For 9 crystals of space group P-43m, the Poisson's ratio, mean nearest-neighbour distance and shear modulus were calculated with PBEsol, using VASP 6.6.1, and are listed below.

| crystal | Poisson's ratio | mean nearest-neighbour distance (Å) | shear modulus (GPa) |
|---|---|---|---|
| Mg4HfN4 | 0.27 | 2.10 | 75.0 |
| B4Sb3As | 0.18 | 2.17 | 92.8 |
| In4PN3 | 0.33 | 2.23 | 41.7 |
| Zn4Te3O | 0.37 | 2.28 | 18.1 |
| Ti4PdPt3Si4 | 0.32 | 2.52 | 71.2 |
| Hg4Se3S | 0.38 | 2.60 | 14.4 |
| Na3CaLuSe4 | 0.38 | 2.76 | 10.0 |
| Na3CaYSe4 | 0.38 | 2.79 | 9.3 |
| K7NaS4 | 0.30 | 3.11 | 9.4 |

Ordering the crystals by Poisson's ratio shows that the shear modulus is generally lower where the Poisson's ratio is higher. Compared with K7NaS4, Zn4Te3O has a higher Poisson's ratio (0.37 against 0.30) but a shear modulus that is higher (18.1 GPa against 9.4 GPa). This pair runs against the tendency.